Crystals that contain palladium compared by net spin moments per atom

The values of net spin moments per atom in this table are calculated, not measured. They come from PBE runs in FLEUR MaX-R8.1 for 9 crystals that contain palladium. The crystal structures had been relaxed with PBEsol before these calculations. The mean atomic mass is not a calculated result. It follows from the formula.

```
crystal	structure	net moment per atom (μB)	mean atomic mass (u)
Co2PdB	Pnma	0.6	59
Fe3Co8Pd	P2/m	1.7	62
Fe3Co2Pd	P4/mmm	2.0	65
MnCoCu5Pd	Pmm2	0.6	67
Mn2NiPd	I4/mmm	2.2	69
CoNiPd	P3m1	0.9	75
Cr2PdRu	P4/mmm	0.0	78
FeCoPdRu	Pmmm	1.0	81
Fe2PdPt	P4/mmm	1.6	103
```

In this set, the mean atomic mass does not follow the net spin moment per atom in any clear way.